Table of Poisson's ratio and volume per atom for crystals of space group P6_3mc

Calculated values only: Poisson's ratio and volume per atom of 10 crystals of space group P6_3mc, obtained with VASP at the rev-vdW-DF2 level.

```
crystal  Poisson's ratio  volume per atom (Å³)
ReTeS               0.27                  20.7
TiS2                0.26                  19.2
NbTeSe              0.29                  24.5
LaTeCl              0.33                  33.2
WTeS                0.19                  21.2
SiC                 0.16                  10.4
In2TeSe             0.28                  33.2
TiSe2               0.26                  21.9
GeSe                0.23                  24.0
MoTeSe              0.21                  22.8
```

In general, Poisson's ratio and volume per atom go up together here, with a few departures. ReTeS and GeSe go against this: ReTeS has the higher Poisson's ratio (0.27 against 0.23), yet its volume per atom is smaller, 20.7 Å³ against 24.0 Å³. Splitting the table, the 6 crystals that contain tellurium give a mean volume per atom of 25.9 Å³, and the remaining ones 18.9 Å³.